## Results for sheets that contain silicon: energy above the bulk and band gap

The table lists the energy above the bulk and band gap of 11 sheets that contain silicon, calculated with rev-vdW-DF2 in VASP 6.6.1.

```
crystal            form  energy above the bulk (J/m²)  band gap (eV)
CdSiTe2Se  single layer                          0.33            0.0
SiGeSn3C3  single layer                          0.57            0.0
Zn3SiSe        3 layers                          0.37            0.0
ZrSiTe         2 layers                          0.48            0.0
SiGe2          4 layers                          0.76            0.0
CrSiTe3        2 layers                          0.32            0.5
SiPbSbAs   single layer                          0.19            0.5
InSiTe3    single layer                          0.30            0.8
Si3H           2 layers                          0.22            0.9
SiH            3 layers                          0.20            2.1
CdSiCl6    single layer                          0.19            3.7
```

For most crystals in the table, a higher energy above the bulk is accompanied by a smaller band gap. Against this tendency, the band gap of Si3H (0.9 eV) is larger than that of SiPbSbAs (0.5 eV), even though the energy above the bulk of Si3H (0.22 J/m²) is higher than that of SiPbSbAs (0.19 J/m²).